We used GPAW 26.7.0 with RPBE+D3 to calculate the minimum direct gap and effective hole mass of 11 crystals of three elements, and the table summarizes what came out. Each structure was first relaxed with PBEsol, and these calculations started from the result. The mean atomic mass is not a result of the calculations but follows directly from the formula.

```
crystal   structure  mean atomic mass (u)  minimum direct gap (eV)  hole mass (mₑ)
SrPbF4         R-3m                    62                    5.094             4.7
SiGeO4         P2_1                    27                    4.310             2.7
Si3GeO8        C2/m                    24                    3.968             1.3
AlGa2N3        Imm2                    35                    2.595             0.5
IClO            R-3                    59                    1.476             1.2
Al2AsP           Pm                    40                    1.466             0.3
SeICl           R-3                    80                    1.233             0.9
AlGa2As3      I-4m2                    65                    1.038             0.1
Al4SbAs3         Cm                    57                    1.021             0.3
AlIn2N3        Imm2                    50                    0.617             0.2
AlGa2Sb3      I-4m2                    89                    0.540             0.1
```

The effective hole mass and the minimum direct gap broadly rise together: a larger effective hole mass usually comes with a larger minimum direct gap. AlIn2N3 and AlGa2As3 run against this tendency. Although the effective hole mass of AlIn2N3 is larger, 0.2 mₑ as against 0.1 mₑ, its minimum direct gap (0.617 eV) is smaller than that of AlGa2As3 (1.038 eV). The 6 crystals that contain aluminium have a mean effective hole mass of 0.2 mₑ, compared with 2.2 mₑ for the others.